We calculated the mean nearest-neighbour distance and elastic constant C12 of 10 crystals that contain indium with PBE. The runs were done in VASP. The table below collects the results.

```
crystal      structure  mean nearest-neighbour distance (Å)  C12 (GPa)
InCuAgPd          P3m1                                2.741         77
Al2In        CdI2 type                                2.910         47
InB3N4           P-43m                                1.717        173
InPt2      cubic Laves                                2.854        140
AlGaIn2P4        P-42m                                2.443         51
ScIn3O6          P-3m1                                2.143        155
AlGaIn2N4         P3m1                                2.008         96
AlInAs2           P3m1                                2.532         39
LiInO2            R-3m                                2.232         77
ScGaIn2O6        P-6m2                                2.059        144
```

The elastic constant C12 reaches its maximum of 173 GPa for InB3N4. Its minimum, 39 GPa, belongs to AlInAs2. In most cases, the crystals with a larger mean nearest-neighbour distance have a lower elastic constant C12.

InPt2 and AlGaIn2P4 run against this trend. InPt2 has the larger mean nearest-neighbour distance (2.854 Å against 2.443 Å). Yet its elastic constant C12 is higher (140 GPa against 51 GPa). The mean elastic constant C12 is 58 GPa over the 4 crystals that contain aluminium. It is 128 GPa over the remaining crystals. Such calculations leave open whether each of these crystals can be made. Some are so far known only on paper.